Table: maximum atomic spin moment and mean nearest-neighbour distance of films with (0001) faces

We calculated maximum atomic spin moment and mean nearest-neighbour distance for 9 films with (0001) faces. The method was r2SCAN and the program was the unnamed code. The results are collected in the table below.

```
crystal	crystal structure	film	max. spin moment of an atom (μB)	mean nearest-neighbour distance (Å)
TiNiO3(0001)	R-3	9.2 Å	1.63	1.8562
Fe2Co3(0001)	–	10 Å, Fe at the surface	2.90	2.4518
InNi3(0001)	P6_3/mmc	6.2 Å	0.62	2.5140
Co3Ir2(0001)	–	10 Å, Ir at the surface	1.99	2.4518
MgCuO3(0001)	R-3	9.1 Å	0.90	1.9003
TiFeO3(0001)	R-3	9.2 Å	3.49	1.9085
Co3Rh2(0001)	–	10 Å, Rh at the surface	2.05	2.4518
Ni(0001)	R-3m	12.0 Å	0.84	2.4460
Sr3MnN3(0001)	P6_3/m	5.2 Å	0.55	2.0769
```

The maximum atomic spin moment and the mean nearest-neighbour distance show no clear relation in this table. Of the crystals in the table, 3 contain cobalt. These have a mean maximum atomic spin moment of 2.31 μB. The other crystals have a mean of 1.34 μB. The maximum atomic spin moment is largest for TiFeO3(0001) (3.49 μB) and smallest for Sr3MnN3(0001) (0.55 μB).